The table below lists the net spin moment per atom and volume per atom of 10 crystals that contain nickel, calculated with PBEsol in the unnamed code. The mean atomic mass is obtained from the formula of each compound and is therefore not an outcome of the calculations.

```json
[
  {"crystal": "MnCo2Ni2", "structure": "R-3m", "mean atomic mass (u)": 58, "net moment per atom (μB)": 0.44, "volume per atom (Å³)": 10.215},
  {"crystal": "MnNiB2P2", "structure": "Pm", "mean atomic mass (u)": 33, "net moment per atom (μB)": 0.31, "volume per atom (Å³)": 10.576},
  {"crystal": "FeCo2Ni", "structure": "Pmmm", "mean atomic mass (u)": 58, "net moment per atom (μB)": 1.58, "volume per atom (Å³)": 10.604},
  {"crystal": "CoNi6Pt", "structure": "Pmm2", "mean atomic mass (u)": 76, "net moment per atom (μB)": 0.75, "volume per atom (Å³)": 11.081},
  {"crystal": "Mn3Ni8Pt", "structure": "C2/m", "mean atomic mass (u)": 69, "net moment per atom (μB)": 1.15, "volume per atom (Å³)": 11.246},
  {"crystal": "Al4CoNi3", "structure": "P4/mmm", "mean atomic mass (u)": 43, "net moment per atom (μB)": 0.07, "volume per atom (Å³)": 11.632},
  {"crystal": "FeNi3Ir3Ge", "structure": "P4mm", "mean atomic mass (u)": 110, "net moment per atom (μB)": 0.42, "volume per atom (Å³)": 12.354},
  {"crystal": "CoNiPt2", "structure": "P4/mmm", "mean atomic mass (u)": 127, "net moment per atom (μB)": 0.87, "volume per atom (Å³)": 12.920},
  {"crystal": "GdCoNi4", "structure": "Cmmm", "mean atomic mass (u)": 75, "net moment per atom (μB)": 1.61, "volume per atom (Å³)": 13.159},
  {"crystal": "CoNi2Pd4Pt", "structure": "R3m", "mean atomic mass (u)": 100, "net moment per atom (μB)": 0.55, "volume per atom (Å³)": 13.264}
]
```

The volume per atom ranges from 10.215 Å³ for MnCo2Ni2 to 13.264 Å³ for CoNi2Pd4Pt. Ordering the crystals by volume per atom shows that the mean atomic mass mostly follows. Those with a larger volume per atom usually have a higher mean atomic mass. A counterexample is provided by Al4CoNi3 and CoNi6Pt. The former has the larger volume per atom, 11.632 Å³ as opposed to 11.081 Å³, but the lower mean atomic mass, 43 u as opposed to 76 u. For the rest of the table the mean volume per atom is 12.145 Å³, whereas for the 3 crystals that contain manganese it is 10.679 Å³.